**Band gap on the k-point mesh, volume per atom and maximum atomic spin moment of crystals of space group Cm that contain oxygen**

Calculations with PBE+U in VASP 6.6.1 gave band gap on the k-point mesh, volume per atom and maximum atomic spin moment for 7 crystals of space group Cm that contain oxygen, as tabulated below. Zero stands for any gap under 0.1 eV. The mean atomic mass column is derived from the formula and was not calculated.

\begin{tabular}{lrrrr}
\hline
crystal & gap on the k-point mesh (eV) & volume per atom (Å³) & mean atomic mass (u) & max. spin moment of an atom (μB) \\
\hline
Mn4CrB3O10 & 1.85 & 10.55 & 25.79 & 4.64 \\
Na3Ti7FeO17 & 2.34 & 12.55 & 26.14 & 4.30 \\
K3Ti7FeO17 & 2.38 & 13.18 & 27.86 & 4.30 \\
Rb3Ti7FeO17 & 2.13 & 13.51 & 32.83 & 4.29 \\
Mn6NiSnO12 & 0.00 & 10.68 & 34.95 & 4.00 \\
Sr3V2AlO9 & 0.78 & 11.65 & 35.71 & 0.97 \\
Co2Cu3Ag8O10 & 0.00 & 14.77 & 57.89 & 1.91 \\
\hline
\end{tabular}

In most pairs of crystals, the one with the larger band gap on the k-point mesh has the lower mean atomic mass. The tendency does not hold for K3Ti7FeO17 and Mn4CrB3O10. With band gap on the k-point mesh values of 2.38 eV and 1.85 eV, the mean atomic mass of K3Ti7FeO17 is higher: 27.86 u against 25.79 u.

Mean band gap on the k-point mesh is 2.28 eV for the 3 crystals that contain titanium and 0.66 eV for the rest. In the series Na3Ti7FeO17 2.34 eV, K3Ti7FeO17 2.38 eV, Rb3Ti7FeO17 2.13 eV, only one element changes, but band gap on the k-point mesh neither rises nor falls throughout.